# Calculated electron affinity, ionisation energy and minimum direct gap across films that contain silicon

We compute the electron affinity, ionisation energy and minimum direct gap of 14 films that contain silicon with LDA, using CP2K 2026.2, and collect the results in the table. We take the crystal structures as relaxed with PBEsol and do not relax them again.

```
crystal          crystal structure                              film  electron affinity (eV)  ionisation energy (eV)  minimum direct gap (eV)
Si2Ge3Sn(11-20)               P3m1                   4.1 Å, H-capped                     2.8                   4.875                      2.1
SiGe3Sn2(11-20)               P3m1                   4.2 Å, H-capped                     3.0                   4.857                      2.0
Si4PN3O2(110)                    –             9 Å, P at the surface                     4.1                   5.901                      1.9
Si4GeSn(010)                  Imm2                   4.0 Å, H-capped                     3.2                   4.768                      1.6
Si4AsN3O2(110)                   –            9 Å, As at the surface                     4.7                   5.528                      1.5
SiGe(11-20)                   R-3m                   7.9 Å, H-capped                     3.2                   4.403                      1.2
SiGe4(100)                    C2/m                  11.5 Å, H-capped                     3.5                   4.416                      1.2
Si9C(100)                     Imm2                             3.7 Å                     4.5                   5.304                      1.1
Si3SnH(100)                      –  13 Å, H-capped, H at the surface                     3.7                   4.646                      0.9
Si7C(11-20)                    R3m                             3.7 Å                     4.6                   5.280                      0.8
Si2GeC(100)                 Pmn2_1                            10.2 Å                     4.7                   4.966                      0.7
Si3Ge4C(010)                    Cm                             3.8 Å                     4.5                   4.978                      0.6
SiGe2C(11-20)                 P3m1                             3.5 Å                     4.4                   4.840                      0.4
Mg2SiSnN4(100)                 I-4                             9.4 Å                     5.4                   5.583                      0.2
```

A larger minimum direct gap tends to go with a smaller electron affinity in this set. One exception involves Si4AsN3O2(110) and SiGe2C(11-20). The minimum direct gap of Si4AsN3O2(110) is larger (1.5 eV against 0.4 eV), but its electron affinity is larger (4.7 eV against 4.4 eV). Another exception involves Si4PN3O2(110) and SiGe(11-20). Although the minimum direct gap of Si4PN3O2(110) is larger (1.9 eV against 1.2 eV), the electron affinity of Si4PN3O2(110) is larger than that of SiGe(11-20) (4.1 eV against 3.2 eV). For the 5 crystals that contain carbon, the mean minimum direct gap is 0.7 eV, while the remaining crystals average 1.4 eV.